**Silicon-doped crystals: density of states near the Fermi level and maximum atomic spin moment**

The table below lists the density of states near the Fermi level and maximum atomic spin moment of 8 silicon-doped crystals, all calculated with PBEsol in the unnamed plane-wave code.

| crystal | crystal structure | defect | DOS within 0.4 eV of the Fermi level (states/eV per atom) | max. spin moment of an atom (μB) |
|---|---|---|---|---|
| V3As2Se3 | P-62m | Si-doped, cell of 24 atoms | 0.8 | 0.9 |
| Co | fcc | Si-doped, cell of 27 atoms | 1.1 | 1.7 |
| Mn2Ge | P6_3/mmc | Si-doped, cell of 36 atoms | 1.0 | 2.1 |
| GaFe3 | Cu3Au type | Si-doped, cell of 32 atoms | 0.7 | 2.3 |
| Fe2CoGe | F-43m | Si-doped, cell of 32 atoms | 0.6 | 2.7 |
| GaFeCo2 | Heusler | Si-doped, cell of 32 atoms | 0.5 | 2.8 |
| MnGaCo2 | Heusler | Si-doped, cell of 32 atoms | 0.6 | 2.8 |
| MnRhSb | half-Heusler | Si-doped, cell of 24 atoms | 0.6 | 3.7 |

Of all the entries, Si-doped GaFeCo2 has the lowest density of states near the Fermi level (0.5 states/eV per atom), while Si-doped Co has the highest (1.1 states/eV per atom). On the whole, maximum atomic spin moment and density of states near the Fermi level move in opposite directions here. Where the maximum atomic spin moment is larger, the density of states near the Fermi level is usually lower. For Si-doped MnRhSb and Si-doped GaFeCo2, the maximum atomic spin moment is 3.7 μB and 2.8 μB, and the density of states near the Fermi level is 0.6 states/eV per atom and 0.5 states/eV per atom. Here the crystal with the larger maximum atomic spin moment has the higher density of states near the Fermi level, against the tendency. The 3 crystals that contain gallium have a mean density of states near the Fermi level of 0.6 states/eV per atom, and the rest have a mean of 0.8 states/eV per atom.